Table of substitution energy, density of states near the Fermi level and change in volume per atom for point defects in crystals that contain yttrium

For each of 6 point defects in crystals that contain yttrium, the table gives substitution energy, density of states near the Fermi level and change in volume per atom. Values are results of LDA calculations carried out with VASP.

\begin{tabular}{lrrrrr}
\hline
crystal & crystal structure & defect & substitution energy (eV) & DOS within 0.4 eV of the Fermi level (states/eV per atom) & change in volume (\%) \\
\hline
La3YAs4 & I4/mmm & Hf-doped, cell of 32 atoms & 1.398 & 0.161 & -1.4 \\
YAg2 & I4/mmm & La-doped, cell of 27 atoms & 0.650 & 0.403 & 1.5 \\
Y2Ti2SiGe & P4mm & Sn-doped, cell of 24 atoms & 0.641 & 1.077 & 1.8 \\
LaY3Se4 & Pm-3m & Lu-doped, cell of 32 atoms & 0.232 & 0.516 & -1.7 \\
YSc2N3 & P-3m1 & Ti-doped, cell of 24 atoms & 0.183 & 0.090 & -1.9 \\
YTaC2 & R-3m & Hf-doped, cell of 28 atoms & -0.054 & 0.202 & 0.9 \\
\hline
\end{tabular}

The highest density of states near the Fermi level in the table belongs to Sn-doped Y2Ti2SiGe (1.077 states/eV per atom), the lowest to Ti-doped YSc2N3 (0.090 states/eV per atom). Crystals with a larger change in volume per atom tend to have a higher density of states near the Fermi level as well, though not in every case. The tendency does not hold for Hf-doped YTaC2 compared with Lu-doped LaY3Se4. With a larger change in volume per atom (0.9 %, against -1.7 % for Lu-doped LaY3Se4), Hf-doped YTaC2 has a lower density of states near the Fermi level, 0.202 states/eV per atom against 0.516 states/eV per atom. Energies are for neutral defects, with the pure elements as the source and sink of exchanged atoms.